For 19 sheets that contain selenium, the energy above the bulk and layer spacing were calculated with SevenNet-0+D3(BJ) using SevenNet, and the results are gathered in the following table.

```
crystal,form,energy above the bulk (J/m²),layer spacing (Å)
BiSe2,3 layers,0.64,4.6497
As2Se3,3 layers,0.45,4.8602
SnSe2,2 layers,0.34,5.8478
GeSn3Se7S,2 layers,0.31,5.9506
HfSe2,3 layers,0.47,6.0347
W2Mo2Se3S5,2 layers,0.53,6.0813
MoSeS,3 layers,0.50,6.1244
GeSn2Se6,3 layers,0.30,6.1880
Mo2Se3S,2 layers,0.54,6.2004
Mo4Se5S3,2 layers,0.49,6.2559
Ga2SeS,2 layers,0.31,7.8252
GaSe,2 layers,0.31,8.0602
Al2SeS,3 layers,0.29,8.1030
Ga2TeSe,3 layers,0.33,8.1498
GaInTeSe,4 layers,0.36,8.2814
BiSbSe3,3 layers,0.41,9.4321
InSb3Te5Se,2 layers,0.42,9.8634
BiSbTe2Se,3 layers,0.47,9.9323
Bi2Te2Se,3 layers,0.39,9.9904
```

Of all the crystals listed, BiSe2 shows the highest energy above the bulk (0.64 J/m²), while the lowest energy above the bulk belongs to Al2SeS (0.29 J/m²). In this table, the layer spacing and the energy above the bulk do not appear to be related in any clear way. For the 4 crystals that contain molybdenum, the energy above the bulk averages 0.52 J/m², whereas for the remaining crystals it averages 0.39 J/m². Although the layer spacing of W2Mo2Se3S5 (6.0813 Å) is almost identical to that of GeSn2Se6 (6.1880 Å), the two differ markedly in energy above the bulk, with 0.53 J/m² against 0.30 J/m².